Calculated bulk modulus, minimum optical phonon frequency, mean nearest-neighbour distance and transverse speed of sound of crystals of three elements

The table below lists the bulk modulus, minimum optical phonon frequency, mean nearest-neighbour distance and transverse speed of sound of 13 crystals of three elements, all of which were calculated with SevenNet-l3i5 in SevenNet 0.13.0.

```
crystal          structure  bulk modulus (GPa)  min. optical phonon at Γ (cm⁻¹)  mean nearest-neighbour distance (Å)  transverse speed of sound (km/s)
ScAlO3                 R-3                 192                           219.68                               1.9362                             4.833
ScTaO4                Pnc2                 162                           127.74                               1.9634                             3.168
Sc3InO6                 Cm                 143                            65.02                               2.0625                             3.223
TaNbN2                P321                 270                           118.37                               2.0959                             3.363
RuBiO3                 R3c                 138                            80.13                               2.1292                             2.067
Sc2Zr2O7             Fd-3m                 159                          −170.13                               2.1293                             3.892
Sc2AlN3              P-3m1                 204                           142.35                               2.1630                             4.980
ScInO3    cubic perovskite                 121                          −214.05                               2.2025                             2.443
Ni2SiGe             Pmn2_1                 158                           116.49                               2.3284                             2.549
MnCoNi2               P2/m                 150                           103.84                               2.4981                             3.169
TiCr2Ge6              C222                 119                            88.47                               2.5793                             2.663
In3As2P              I-4m2                  50                            54.08                               2.6380                             2.213
Cs4TlF5               C2/m                  21                           −49.95                               2.9413                             1.435
```

Crystals with a higher transverse speed of sound tend to have a higher bulk modulus as well, although this is a general tendency and not a strict rule. An example that breaks the trend is ScAlO3, whose transverse speed of sound of 4.833 km/s is higher than the 3.363 km/s of TaNbN2, but whose bulk modulus of 192 GPa is lower than the 270 GPa of TaNbN2. At 270 GPa, the bulk modulus of TaNbN2 is the highest in the table, whereas Cs4TlF5 has the lowest bulk modulus, with 21 GPa.

One thing to keep in mind when reading the table is that negative frequencies are really imaginary ones, so a structure that has them is not stable as it stands.